Computed mean nearest-neighbour distance and electron affinity for a set of films with (10-10) faces

Using VASP 6.6.1 with PBEsol, we calculated the mean nearest-neighbour distance and electron affinity of 9 films with (10-10) faces. The table summarizes the values.

| crystal | crystal structure | film | mean nearest-neighbour distance (Å) | electron affinity (eV) |
|---|---|---|---|---|
| Ba3ICl5(10-10) | – | 14 Å, I at the surface | 3.088 | 2.912 |
| Mg6Te5Se(10-10) | P-3m1 | 10.7 Å | 2.720 | 4.721 |
| CsMgCl3(10-10) | P6_3/mmc | 6.2 Å | 2.673 | 1.093 |
| Cd3Te2S(10-10) | – | 12 Å, S at the surface | 2.639 | 4.502 |
| MgSe(10-10) | wurtzite | 18.3 Å | 2.537 | 3.732 |
| CdHgS2(10-10) | P6_3mc | 7.2 Å | 2.444 | 4.877 |
| LuF3(10-10) | P-3m1 | 13.2 Å | 2.137 | 1.979 |
| Sc2GaInO6(10-10) | P-3m1 | 5.8 Å | 1.992 | 4.551 |
| Li2ZrF6(10-10) | P-31m | 12.9 Å | 1.971 | 2.021 |

In this table, the mean nearest-neighbour distance and the electron affinity show no clear relation to each other. The mean nearest-neighbour distance ranges from 1.971 Å for Li2ZrF6(10-10) to 3.088 Å for Ba3ICl5(10-10).